Table of longitudinal speed of sound and volume per atom for crystals of space group C2/c

Calculated values of longitudinal speed of sound and volume per atom are given below for 14 crystals of space group C2/c. All were obtained with MACE-MPA-0 in MACE 0.3.16.

```
crystal,longitudinal speed of sound (km/s),volume per atom (Å³)
Li3Ni2SbO6,6.0,9.98
ZrTi2N3,8.3,10.57
Ga2GeO5,6.5,11.44
MgZnSi2O6,7.0,11.46
ScInSi2O7,7.6,12.17
Y2C2N4O,7.0,12.61
HfSi2O6,6.0,12.96
ZrSi2O6,6.8,13.32
Cu2GeO2,3.9,13.34
LaScO3,6.5,13.56
NaFeSn2O6,4.7,14.37
Zn3Sb2O8,3.6,15.44
Zr2HfO,5.1,17.98
PdAs2,4.3,20.40
```

Values of the volume per atom range from 9.98 Å³ for Li3Ni2SbO6 to 20.40 Å³ for PdAs2. Crystals with a higher longitudinal speed of sound tend to have a smaller volume per atom, though not without exceptions. One departure from this is found for Y2C2N4O compared with Li3Ni2SbO6. The longitudinal speed of sound is higher for Y2C2N4O (7.0 km/s against 6.0 km/s), but the volume per atom is larger (12.61 Å³ against 9.98 Å³).